# Computed band gaps for a set of crystals of space group I-4m2 that contain phosphorus

Here we look at 9 crystals of space group I-4m2 that contain phosphorus. Their band gaps, as listed below, are results of calculations with PW91, performed in FLEUR MaX-R8.1. Before these calculations were made, the structures were relaxed with PBE. We should point out that the mean atomic mass is simply obtained from the formula and was not calculated. As a rule, the band gaps obtained with PW91 fall below the measured ones.

| crystal | mean atomic mass (u) | band gap (eV) |
|---|---|---|
| Al4GaP5 | 33.3 | 1.64 |
| Al2GaP2N | 33.3 | 0.39 |
| Al5As2P3 | 37.8 | 1.48 |
| Al2InP2N | 40.8 | 0.28 |
| Al2SbP2N | 41.9 | 0.00 |
| ZnNiPCl | 47.6 | 0.00 |
| YCoCuP2 | 54.7 | 0.00 |
| In5AsP4 | 77.3 | 0.16 |
| In5As2P3 | 81.7 | 0.00 |

In most cases, a crystal whose band gap is larger has a mean atomic mass that is lower. Not every crystal fits this picture. For In5AsP4 the band gap is 0.16 eV, which is larger than the 0.00 eV of Al2SbP2N, but for Al2SbP2N the mean atomic mass is 41.9 u, and that of In5AsP4, 77.3 u, is higher. If we separate the 5 crystals that contain aluminium from the rest, we find an average band gap of 0.76 eV for this group and 0.04 eV for the remaining crystals.